Crystals that contain tin: calculated band gaps

Below are calculated values of the band gaps for 15 crystals that contain tin, obtained with HSE03 in the unnamed plane-wave code. We took structures that had already been relaxed with r2SCAN. The column of mean atomic masses is derived from the formulas, not from the calculations.

| crystal | structure | mean atomic mass (u) | band gap (eV) |
|---|---|---|---|
| Mg3Al2SnO8 | Cm | 26.68 | 4.43 |
| SnO2 | P6_422 | 50.24 | 3.48 |
| Zn3Al2SnO8 | Cm | 35.49 | 3.35 |
| LiTiSnBiO6 | R3 | 47.85 | 3.29 |
| LiSn2BiO6 | R3 | 54.93 | 3.08 |
| SnC | P6_3mc | 65.36 | 1.45 |
| SnC | zinc blende | 65.36 | 1.38 |
| Si3Ge4Sn | I-42m | 61.69 | 0.86 |
| Si5GeSn2 | Cmm2 | 56.31 | 0.58 |
| Si2Ge4SnPb | I-4 | 84.07 | 0.34 |
| Cd2Sn2AsP3 | Pc | 78.76 | 0.28 |
| Si5Sn2C | Cmm2 | 48.73 | 0.00 |
| Si3GeSn2Sb8 | Pm | 97.74 | 0.00 |
| CuAuSn | I4/mmm | 126.41 | 0.00 |
| BaNaSnBiO6 | F-43m | 58.40 | 0.00 |

Although the mean atomic mass is almost identical for LiTiSnBiO6 (47.85 u) and Si5Sn2C (48.73 u), the band gap is 3.29 eV for the former and 0.00 eV for the latter. The mean atomic mass and the band gap broadly move in opposite directions: a higher mean atomic mass usually comes with a smaller band gap. SnC (P6_3mc) and Si5Sn2C run against this tendency. Although the mean atomic mass of SnC (P6_3mc) is higher, 65.36 u as against 48.73 u, its band gap (1.45 eV) is larger than that of Si5Sn2C (0.00 eV). The 6 crystals that contain oxygen have a mean band gap of 2.94 eV, compared with 0.54 eV for the others.